We calculated the defect formation energy, outward shift of the neighbours and maximum shift of a host atom of 13 point defects in crystals that contain hafnium. The method was MACE-MPA-0. The program was MACE. The results are collected in the table below.

| crystal | crystal structure | defect | defect formation energy (eV) | mean outward shift of neighbours (Å) | max. shift of a host atom (Å) |
|---|---|---|---|---|---|
| Sr2HfTiO6 | I4/m | Hf-on-Ti antisite, cell of 40 atoms | -1.16 | 0.1 | 0.13 |
| ZrHf2TiO8 | Cmmm | Ti-on-Hf antisite, cell of 24 atoms | 1.81 | -0.1 | 0.11 |
| Hf2Cu | I4/mmm | Cu vacancy, cell of 26 atoms | 0.78 | 0.0 | 0.08 |
| ZrHfSO3 | Pmm2 | S vacancy, cell of 23 atoms | 3.35 | 0.2 | 0.24 |
| HfSi3O8 | C2/m | O vacancy (site 3 of 3), cell of 23 atoms | 6.89 | -0.2 | 0.65 |
| ZrHf3O8 | Pmm2 | Hf vacancy (site 2 of 2), cell of 23 atoms | 16.18 | 0.3 | 0.32 |
| Zr3HfO8 | P-4m2 | O vacancy (site 1 of 4), cell of 47 atoms | 4.74 | 0.1 | 0.16 |
| ZrHf3C2N2 | Pmm2 | Hf vacancy (site 2 of 3), cell of 31 atoms | 5.05 | 0.1 | 0.11 |
| HfTaAlC | P-3m1 | C vacancy (next to 6 Hf), cell of 31 atoms | 2.75 | 0.0 | 0.03 |
| HfTiO4 | P2_12_12 | O vacancy (next to 2 Hf and 1 Ti), cell of 23 atoms | 5.61 | 0.1 | 0.21 |
| ZrHfO4 | Cmmm | Zr vacancy, cell of 23 atoms | 15.86 | 0.2 | 0.20 |
| Hf2CuSb3 | P-4m2 | Hf vacancy, cell of 23 atoms | 2.31 | 0.0 | 0.13 |
| Zr2Hf3N5 | R-3m | Hf vacancy (site 1 of 2), cell of 29 atoms | 2.31 | 0.1 | 0.12 |

Let us start with the defect formation energy. The Hf vacancy in ZrHf3O8 has the highest defect formation energy in the table, at 16.18 eV. The Hf-on-Ti antisite in Sr2HfTiO6 has the lowest, at -1.16 eV. A pattern appears when we sort by defect formation energy. As the defect formation energy becomes higher, the maximum shift of a host atom mostly becomes larger. Some crystals may break the pattern. Take the C vacancy in HfTaAlC and the Hf-on-Ti antisite in Sr2HfTiO6 as a counterexample. Their defect formation energy values are 2.75 eV and -1.16 eV. Their maximum shift of a host atom values are 0.03 Å and 0.13 Å. So the C vacancy in HfTaAlC has the higher defect formation energy, but its maximum shift of a host atom is smaller. The defect energies are for atoms exchanged with the pure elements. All of the defects are neutral.